Crystals of space group P-4m2: shear modulus, bulk modulus and mean nearest-neighbour distance

GPAW 26.7.0 calculations at the PBE+D3(BJ) level were carried out for 6 crystals of space group P-4m2, and the resulting shear modulus, bulk modulus and mean nearest-neighbour distance are tabulated below.

```
crystal,shear modulus (GPa),bulk modulus (GPa),mean nearest-neighbour distance (Å)
CdHgI4,5.52,13.8,2.83
MgHgI4,5.32,13.2,2.79
HgIBr,4.90,14.6,2.76
CdHgI2Br2,4.95,14.4,2.74
Al2SbAs,34.04,62.5,2.53
Ga2AsP,45.64,77.4,2.41
```

Crystals with a larger mean nearest-neighbour distance tend to have a lower bulk modulus. This tendency is not followed by CdHgI4 and MgHgI4. Although CdHgI4 has the larger mean nearest-neighbour distance (2.83 Å against 2.79 Å), its bulk modulus is higher (13.8 GPa against 13.2 GPa).